Computed volume per atom, density and minimum direct gap for a set of crystals that contain nitrogen

For 12 crystals that contain nitrogen I computed the volume per atom, density and minimum direct gap with PBE+D4 in VASP 6.6.1. The table gives the results. Only the mean atomic mass is not a calculated quantity here, since it follows from the formula.

| crystal | structure | volume per atom (Å³) | density (g/cm³) | mean atomic mass (u) | minimum direct gap (eV) |
|---|---|---|---|---|---|
| Ba2ZnN2 | I4/mmm | 22.2 | 5.50 | 73.61 | 0.52 |
| Ba2BeN2 | I4/mmm | 20.1 | 5.15 | 62.34 | 0.85 |
| AlBN2 | P-3m1 | 12.0 | 2.27 | 16.45 | 2.02 |
| Li3N | P6_3/mmc | 8.5 | 1.71 | 8.71 | 2.21 |
| GaAlN2 | Pmc2_1 | 10.9 | 4.76 | 31.18 | 3.06 |
| Al5InN6 | P-3m1 | 8.9 | 5.17 | 27.81 | 3.29 |
| GaAl3N4 | P-4m2 | 10.7 | 4.03 | 25.84 | 3.38 |
| Si3N4 | Fd-3m | 8.3 | 4.03 | 20.04 | 3.45 |
| AlN | zinc blende | 10.4 | 3.27 | 20.49 | 4.20 |
| AlBN2 | P3m1 | 8.3 | 3.31 | 16.45 | 5.00 |
| BN | wurtzite | 5.9 | 3.50 | 12.41 | 8.30 |
| BN | zinc blende | 5.9 | 3.51 | 12.41 | 8.85 |

The minimum direct gap and the volume per atom tend to run against each other: a larger minimum direct gap mostly comes with a smaller volume per atom. One exception is GaAl3N4: its minimum direct gap is larger than that of Li3N (3.38 eV against 2.21 eV), yet its volume per atom is larger (10.7 Å³ against 8.5 Å³). The mean minimum direct gap is 6.04 eV for the 4 crystals that contain boron and 2.62 eV for the remaining ones.